For 12 crystals that contain arsenic, the table gives the mean nearest-neighbour distance and density as calculated with PBE in the unnamed code. The mean atomic mass is not a result of the calculations but follows from the formula. Volumes from PBE are usually slightly larger than measured ones, which makes the densities slightly too low.

| crystal | structure | mean atomic mass (u) | mean nearest-neighbour distance (Å) | density (g/cm³) |
|---|---|---|---|---|
| In3Sb2As | Imm2 | 110 | 2.75 | 5.4 |
| GaIn4Sb3As2 | I-4m2 | 104 | 2.74 | 5.4 |
| Sn4As3 | R-3m | 100 | 2.83 | 6.4 |
| CdAs | Pbca | 94 | 2.58 | 6.3 |
| In3AsP2 | P4mm | 80 | 2.62 | 5.8 |
| Ga3SbAs2 | P3m1 | 80 | 2.52 | 5.2 |
| Nb4As3P | C2 | 78 | 2.59 | 7.5 |
| ZrCoAs | P4/nmm | 75 | 2.59 | 6.9 |
| AlInAs2 | Ima2 | 73 | 2.53 | 4.6 |
| Mg6BiSbAs2 | C2 | 63 | 2.74 | 3.8 |
| Al2Ga2AsPN2 | P2 | 41 | 2.10 | 4.2 |
| AsF3 | Fm-3m | 33 | 2.36 | 5.4 |

- On the whole, the mean nearest-neighbour distance rises with the mean atomic mass, though not in every case.
- A counterexample is CdAs, whose mean atomic mass of 94 u is higher than the 63 u of Mg6BiSbAs2, while its mean nearest-neighbour distance, 2.58 Å, is smaller than the 2.74 Å found for Mg6BiSbAs2.
- Of the crystals listed, Sn4As3 has the largest mean nearest-neighbour distance, at 2.83 Å, and Al2Ga2AsPN2 the smallest mean nearest-neighbour distance, at 2.10 Å.